# Crystals of space group R-3m and their lattice parameter a and c-axis product of resistivity and mean free path

Here we look at 6 crystals of space group R-3m. For each one, rev-vdW-DF2 calculations in VASP 6.6.1 gave the lattice parameter a and c-axis product of resistivity and mean free path shown in the table.

```
crystal	a (Å)	c-axis product of resistivity and mean free path (×10⁻¹⁶ Ω m²)
MnS2	3.27	155.4
NaAl2As2	3.93	116.9
NaMg2As2	4.47	12.6
NaSn2As2	4.05	48.9
TaS2	3.35	110.0
NbS2	3.35	60.7
```

There is a clear tendency in the table. Crystals whose c-axis product of resistivity and mean free path is larger usually have a lattice parameter a that is smaller. NbS2 and NaAl2As2 break the rule: NaAl2As2 has a larger c-axis product of resistivity and mean free path (116.9 ×10⁻¹⁶ Ω m² against 60.7 ×10⁻¹⁶ Ω m²) and still a larger lattice parameter a (3.93 Å against 3.35 Å). Mean c-axis product of resistivity and mean free path: 108.7 ×10⁻¹⁶ Ω m² for the 3 crystals that contain sulfur, 59.5 ×10⁻¹⁶ Ω m² for all others. The largest c-axis product of resistivity and mean free path in the table belongs to MnS2 (155.4 ×10⁻¹⁶ Ω m²), the smallest to NaMg2As2 (12.6 ×10⁻¹⁶ Ω m²).